My calculations with r2SCAN in GPAW gave the band gaps of the 7 crystals of space group Cm that contain hydrogen shown in the table. For the geometry of each crystal I used structures relaxed earlier with PBEsol. I added the mean atomic mass for comparison. It is taken from the formula and is not an output of the calculations.

```
crystal       band gap (eV)  mean atomic mass (u)
KPH2SO3               5.340                  19.0
NaPTeH2O3             3.393                  28.9
KPTeH2O3              3.491                  31.0
RbPTeH2O3             3.358                  36.8
CsPTeH2O3             3.146                  42.7
Ba2AlGaSi2H2          0.754                  53.7
TaVH                  0.000                  77.6
```

At the top of the range for band gap is KPH2SO3 with 5.340 eV, and at the bottom is TaVH with 0.000 eV. In general I found that a higher mean atomic mass goes together with a smaller band gap, but not in every case.

For KPTeH2O3 and NaPTeH2O3, the relation is reversed. The mean atomic mass of KPTeH2O3 is higher (31.0 u against 28.9 u), but its band gap is larger (3.491 eV against 3.393 eV). The crystals NaPTeH2O3 3.393 eV, KPTeH2O3 3.491 eV, RbPTeH2O3 3.358 eV, CsPTeH2O3 3.146 eV differ only in one element, which moves down a group. Along this series the band gap does not change in one direction only.